Band gaps for a set of crystals that contain oxygen

For this exercise we took 9 crystals that contain oxygen and calculated their band gaps with PBEsol, using GPAW. The results are in the table. The structures used here came from an earlier relaxation with PBE. We did not calculate the mean atomic mass. It came straight from the formula of each crystal.

```
crystal     structure  band gap (eV)  mean atomic mass (u)
Cs2TaNbO6        Pmm2           1.81                 63.57
SrCaHfBiO6      F-43m           0.00                 61.12
MgZnSi2O6          Cm           3.07                 24.18
ZrSiO4        P-42_1m           2.65                 30.55
GaBiO3           C2/m           1.60                 65.34
TiSO5            Pnma           2.16                 22.85
GeCO4           F-43m           3.07                 24.77
Li3PO4         Pmn2_1           5.80                 14.47
MgAlInO4         Imma           2.40                 32.87
```

The largest band gap in the table belonged to Li3PO4, with 5.80 eV, and the smallest to SrCaHfBiO6, with 0.00 eV. As a rule, a larger band gap went along with a lower mean atomic mass in this table. The rule was a tendency, and it had exceptions. The trend breaks for ZrSiO4 and TiSO5. Although the band gap of ZrSiO4 is larger (2.65 eV, compared with 2.16 eV for TiSO5), the mean atomic mass of ZrSiO4 is higher (30.55 u, compared with 22.85 u).